### Calculated effective hole mass and minimum direct gap of crystals of two elements

For 9 crystals of two elements, the effective hole mass and minimum direct gap listed here were obtained from calculations with PBE+D3(BJ), carried out in PySCF. Structural relaxation preceded these calculations and was carried out with PBEsol. Unlike the other columns, the mean atomic mass requires no calculation, being fixed by the formula.

| crystal | hole mass (mₑ) | mean atomic mass (u) | minimum direct gap (eV) |
|---|---|---|---|
| InP (zinc blende) | 0.12 | 73 | 0.624 |
| InP (wurtzite) | 0.16 | 73 | 0.709 |
| CdTe (zinc blende) | 0.16 | 120 | 0.838 |
| AlSb (zinc blende) | 0.18 | 74 | 1.609 |
| GaP (wurtzite) | 0.26 | 50 | 1.385 |
| BP (wurtzite) | 0.37 | 21 | 2.786 |
| AlP (wurtzite) | 0.44 | 29 | 2.465 |
| GaN (wurtzite) | 0.47 | 42 | 1.926 |
| AlN (wurtzite) | 0.68 | 20 | 4.300 |

The effective hole mass ranges from 0.12 mₑ for InP (zinc blende) to 0.68 mₑ for AlN. As a rule, the effective hole mass and the minimum direct gap rise together in this table, although individual crystals may depart from this. Compare GaN and BP: the effective hole mass is larger for GaN (0.47 mₑ against 0.37 mₑ), whereas the minimum direct gap of GaN is smaller (1.926 eV against 2.786 eV). This does not follow the tendency.